The numbers below are calculated, not measured. They give minimum direct gaps for 15 crystals that contain tellurium, from PBE0 runs in VASP 6.6.1. The structures were relaxed with PBE+D3(BJ) before these calculations. I didn't calculate the mean atomic mass. It's taken from the formula of each crystal.

```
crystal             minimum direct gap (eV)  mean atomic mass (u)
Al4Te2SeS (P3m1)                       2.81                 59.27
Ga3InTe4 (P3m1)                        1.56                104.30
GaTlTeSe (P3m1)                        0.38                120.17
InSb3Te3Se3 (R3m)                      1.18                109.98
In4Te2SeS (P3m1)                       1.48                103.19
BiSb3Te4S2 (Cm)                        0.76                114.88
Bi3SbTe6 (R3m)                         0.84                151.43
BiSb3Te3Se3 (R3m)                      0.93                119.40
AlAuTeSe (Pmm2)                        0.20                107.63
Bi4Te3S3 (R3m)                         1.16                131.49
Zn3In2Te6 (P3m1)                       1.13                108.31
GaIn3Te4 (P3m1)                        1.46                115.57
Ga3InTeSe3 (P3m1)                      1.80                 86.06
In8Te2Se3S3 (P3m1)                     1.50                 94.18
Ga2TeSe (P-3m1)                        1.81                 86.50
```

For minimum direct gap, Al4Te2SeS is at the top with 2.81 eV. AlAuTeSe is at the bottom with 0.20 eV. There is a rough inverse trend. A larger minimum direct gap mostly comes with a lower mean atomic mass. It doesn't hold for every pair. Bi4Te3S3 has a minimum direct gap of 1.16 eV and AlAuTeSe one of 0.20 eV. Still, the mean atomic mass of Bi4Te3S3 (131.49 u) is higher than that of AlAuTeSe (107.63 u).